### The elastic constant C44, Young's modulus and volume per atom of crystals of 5 elements

Using MACE-MPA-0 in MACE 0.3.16, I worked out the elastic constant C44, Young's modulus and volume per atom for 13 crystals of 5 elements, and these calculated values make up the table below. It should be said that the mean atomic mass is taken from the formula and is not an output of the calculations.

```
crystal         structure  C44 (GPa)  Young's modulus (GPa)  volume per atom (Å³)  mean atomic mass (u)
Cs2K3NaTeO2         P-4m2        5.6                   19.8                  36.1                    63
CsRbAgAsCl6         F-43m        8.0                   21.2                  29.4                    61
Cs2K3AgTeO2         P-4m2        8.2                   25.7                  35.1                    72
BaSr2CaSb2O          I4mm       17.9                   54.4                  31.4                    87
ZnCdGePbO6             R3       23.0                  106.4                  12.3                    55
Cu2SiGeAs2S2          R3m       23.6                   71.8                  20.1                    55
Ti4WMo3C4N4          P3m1       26.3                  210.3                  10.2                    48
ZrSiGeSnO8            I-4       35.4                  146.6                  10.6                    37
Al4Ga4AsP3N4          R3m       36.9                  103.9                  16.1                    38
Co4PtRu2Si2Ge2       P3m1       37.8                  130.5                  13.3                    76
Li4TaV2BiO12           R3       41.9                  124.8                  10.6                    36
Zr2Ta2PC2N         P4/mmm       89.0                  323.5                  12.8                    77
ZrHf2TiC2N2        P4/mmm      170.1                  462.4                  11.7                    69
```

Broadly speaking, the elastic constant C44 and the Young's modulus rise together, though there are some exceptions. Li4TaV2BiO12 goes against this. Its elastic constant C44 is higher than that of Ti4WMo3C4N4 (41.9 GPa against 26.3 GPa), yet its Young's modulus is lower (124.8 GPa against 210.3 GPa).